Band gaps of crystals with the zinc-blende structure

For 7 crystals with the zinc-blende structure, the table gives the band gaps. These are calculated values, obtained with HSE06@PBE in GPAW 26.7.0. We did not relax the structures with the same method: that step had already been done with PBE+D3(BJ). Unlike the other columns, the mean atomic mass needs no calculation of this kind, since the formula alone fixes it.

| crystal | band gap (eV) | mean atomic mass (u) |
|---|---|---|
| CdTe | 1.42 | 120 |
| CdS | 1.99 | 72 |
| ZnS | 3.34 | 49 |
| ZnSe | 2.33 | 72 |
| GeC | 2.41 | 42 |
| ZnO | 2.40 | 41 |
| GaN | 2.91 | 42 |

Of all the crystals in the table, ZnS has the largest band gap, 3.34 eV, and CdTe the smallest, 1.42 eV. On the whole, the mean atomic mass is lower where the band gap is larger, although this is a tendency and not a strict rule. ZnS and ZnO go against this. Although ZnS has the larger band gap of the two (3.34 eV and 2.40 eV), its mean atomic mass of 49 u is higher than the 41 u of ZnO. Along ZnO 2.40 eV, ZnS 3.34 eV, ZnSe 2.33 eV, where a single element moves down its group, the band gap changes direction on the way.